Bulk modulus, transverse speed of sound, Poisson's ratio and Young's modulus for a set of crystals that contain sulfur

Listed below are the bulk modulus, transverse speed of sound, Poisson's ratio and Young's modulus of 19 crystals that contain sulfur. All values were obtained from PET-MAD-S 1.6 calculations in UPET.

```
crystal       structure  bulk modulus (GPa)  transverse speed of sound (km/s)  Poisson's ratio  Young's modulus (GPa)
HfTiPt2S8          C2/m                43.0                              2.00            0.270                     59
Ge5Te4S              Cm                30.0                              1.95            0.212                     52
Lu4Se3S           Pm-3m                90.2                              2.00            0.318                     99
Y3GaCdS7           P6_3                56.6                              2.79            0.250                     85
ZnCu2SnSe2S2       Fmm2                66.0                              2.30            0.318                     72
GaInS3              R-3                88.1                              2.44            0.359                     75
Be5TeS4           I-4m2                87.5                              4.21            0.237                    138
MgIn4CuS8         F-43m                72.5                              2.34            0.350                     65
Ca4S3O            Pm-3m                65.6                              4.23            0.208                    115
PtMoS4             Imma                56.2                              2.11            0.297                     69
GaCuSeS            Pmm2                72.2                              2.52            0.307                     84
Cd6TeSe4S            Cm                47.1                              1.57            0.370                     37
K4Se5S               Cm                16.6                              1.70            0.267                     23
Sn6Te2SeS3         C2/m                36.8                              1.91            0.263                     52
Hf2SeS             Imm2               135.1                              2.75            0.249                    203
Mg4TeSe2S         I-42m                46.6                              2.35            0.333                     47
CdS2               Pa-3                62.1                              2.43            0.310                     71
Ba2Se3S              P1                32.7                              1.63            0.333                     33
Lu4SeS3           Pm-3m               103.2                              2.34            0.293                    128
```

The transverse speed of sound tends to increase with the Young's modulus: crystals whose Young's modulus is higher mostly have a higher transverse speed of sound. One deviation concerns Lu4Se3S and Mg4TeSe2S: with 99 GPa against 47 GPa, Lu4Se3S has the higher Young's modulus, yet its transverse speed of sound, 2.00 km/s, is lower than the 2.35 km/s of Mg4TeSe2S. Among the listed crystals, the transverse speed of sound is highest for Ca4S3O (4.23 km/s) and lowest for Cd6TeSe4S (1.57 km/s). Whether each of these crystals can be made is not determined by these calculations, and some are known only on paper.